**Volume per atom, extinction coefficient at 589 nm, refractive index at 193 nm and reflectance at 589 nm of crystals of space group I-42d**

So we have 10 crystals of space group I-42d. For each, the table shows the volume per atom, extinction coefficient at 589 nm, refractive index at 193 nm and reflectance at 589 nm, calculated with r2SCAN. The code was VASP.

```
crystal  volume per atom (Å³)  extinction coefficient at 589 nm  refractive index at 193 nm  reflectance at 589 nm (%)
GeSnP2                  22.72                              2.78                        1.11                       49.6
MgPbP2                  26.41                              1.63                        1.52                       36.7
CuGeP2                  18.56                              0.65                        1.91                       14.0
CuAsN2                  11.15                              0.53                        2.24                       30.0
CdGeP2                  22.47                              0.45                        1.53                       40.2
CdSiAs2                 23.96                              0.42                        1.43                       40.6
BeGeP2                  17.47                              0.01                        1.75                       31.1
CuBSe2                  16.91                              0.00                        2.72                       29.9
MgGeP2                  21.99                              0.00                        1.75                       30.8
Zn2SiO4                 11.37                              0.00                        1.95                        8.0
```

Put the refractive index at 193 nm next to the volume per atom. Mostly, when one goes up, the other goes down. The trend isn't perfect. Compare MgPbP2 with GeSnP2. Refractive index at 193 nm: 1.52 and 1.11. Volume per atom: 26.41 Å³ and 22.72 Å³. So MgPbP2 has the higher refractive index at 193 nm, but its volume per atom is larger. Average the volume per atom over the 6 crystals that contain phosphorus. You get 21.60 Å³. Over the rest, 15.85 Å³. The volume per atom runs from 11.15 Å³ for CuAsN2 up to 26.41 Å³ for MgPbP2.